Calculated mean nearest-neighbour distance, Fermi velocity and density of crystals that contain aluminium

For 9 crystals that contain aluminium, the mean nearest-neighbour distance, Fermi velocity and density were calculated with BLYP using VASP 6.6.1. The results are given in the table below. The mean atomic mass column was determined from the composition alone and did not depend on the calculations.

| crystal | structure | mean nearest-neighbour distance (Å) | mean Fermi velocity (×10⁵ m/s) | density (g/cm³) | mean atomic mass (u) |
|---|---|---|---|---|---|
| Al2PN | R-3m | 2.267 | 7.76 | 3.3 | 25 |
| Hf2AlN | R-3m | 2.449 | 4.91 | 10.1 | 99 |
| AlCo | CsCl type | 2.493 | 2.99 | 6.0 | 43 |
| Al2CuRh | P4mm | 2.567 | 4.96 | 6.2 | 55 |
| AlRu | CsCl type | 2.633 | 5.25 | 7.6 | 64 |
| Al3Ni | I4/mmm | 2.746 | 7.11 | 3.9 | 35 |
| TaAl3 | I4/mmm | 2.754 | 3.29 | 6.6 | 65 |
| HfAl3 | I4/mmm | 2.818 | 6.47 | 6.0 | 65 |
| Al3Cu | I4/mmm | 2.824 | 13.09 | 3.8 | 36 |

The Fermi velocity ranged from 2.99 ×10⁵ m/s for AlCo to 13.09 ×10⁵ m/s for Al3Cu. The Fermi velocity tended to be lower where the density was higher, with some exceptions. Compared with AlCo, AlRu had a higher density (7.6 g/cm³ against 6.0 g/cm³) but a higher Fermi velocity (5.25 ×10⁵ m/s against 2.99 ×10⁵ m/s), contrary to the trend.